For 6 point defects in crystals that contain sulfur I computed gap between filled and empty levels and maximum atomic spin moment at the HSE06 level in VASP 6.6.1. The table gives the values. I took the crystal structures from a previous relaxation with r2SCAN.

| crystal | crystal structure | defect | gap between filled and empty levels (eV) | max. spin moment of an atom (μB) |
|---|---|---|---|---|
| BiSbS3 | – | Sb-on-S antisite (next to 1 Bi and 2 Sb), sheet, cell of 20 atoms | 0.219 | 0.179 |
| WSeS | – | 25% Bi, sheet | 0.000 | 0.216 |
| PtS | P4_2/mmc | Ag-doped, cell of 32 atoms | 0.324 | 0.240 |
| InS | – | 12.5% P, sheet | 0.799 | 0.277 |
| NaHS | P2_1/m | H vacancy, cell of 35 atoms | 1.459 | 0.501 |
| ZnS | wurtzite | 12.5% Cr | 1.615 | 3.591 |

Of all the crystals, ZnS with 12.5% Cr has the largest gap between filled and empty levels, at 1.615 eV, and WSeS with 25% Bi has the smallest, at 0.000 eV. Sorting by gap between filled and empty levels shows a tendency: the crystals with a larger gap between filled and empty levels mostly have a larger maximum atomic spin moment. The Sb-on-S antisite in BiSbS3 and WSeS with 25% Bi are an exception. The Sb-on-S antisite in BiSbS3 has the larger gap between filled and empty levels (0.219 eV against 0.000 eV). Yet its maximum atomic spin moment is smaller, at 0.179 μB against 0.216 μB.